For 6 crystals of space group C2/m that contain oxygen, the band gap, lattice parameter a and density were calculated with RPBE, using SIESTA, and are collected in the following table. The column with the mean atomic mass is given by the formula alone and is not a calculated result. With RPBE, band gaps are usually found to be smaller than the measured values. As is usual for RPBE, the volumes are expected to be slightly larger than measured, and the densities accordingly slightly too low.

```
crystal    mean atomic mass (u)  band gap (eV)    a (Å)  density (g/cm³)
ScAlO3                    23.99           4.06  12.8205              3.4
AlGaO3                    28.94           2.92  12.3606              4.5
LiCo2CuO4                 31.54           0.59  11.7160              5.1
HfTiO4                    48.39           2.69  11.0036              6.1
Ba2LaNbO6                 60.25           3.03  10.7005              5.9
Li2CO3                    12.31           4.46   8.6910              2.1
```

The density ranges from 2.1 g/cm³ for Li2CO3 to 6.1 g/cm³ for HfTiO4. Where the density is higher, the mean atomic mass is mostly higher too. An exception is seen with HfTiO4 and Ba2LaNbO6: HfTiO4 has the higher density (6.1 g/cm³ against 5.9 g/cm³), yet its mean atomic mass (48.39 u) is lower than that of Ba2LaNbO6 (60.25 u).